Calculated bulk modulus, Young's modulus and lattice parameter c of crystals of space group P6_3cm

Each of the 6 crystals of space group P6_3cm below appears with its bulk modulus, Young's modulus and lattice parameter c. The values come from calculations with r2SCAN in the unnamed plane-wave code.

| crystal | bulk modulus (GPa) | Young's modulus (GPa) | c (Å) |
|---|---|---|---|
| YGaO3 | 173.89 | 208 | 11.6226 |
| LuGaO3 | 184.76 | 226 | 11.6144 |
| ScGaO3 | 197.62 | 239 | 11.5069 |
| Li8SnO6 | 76.09 | 116 | 10.7538 |
| Li8TiO6 | 79.10 | 130 | 10.7202 |
| Li8GeO6 | 81.52 | 138 | 10.6694 |

Ranked by bulk modulus, the crystals fall into precisely the order they take when ranked by Young's modulus.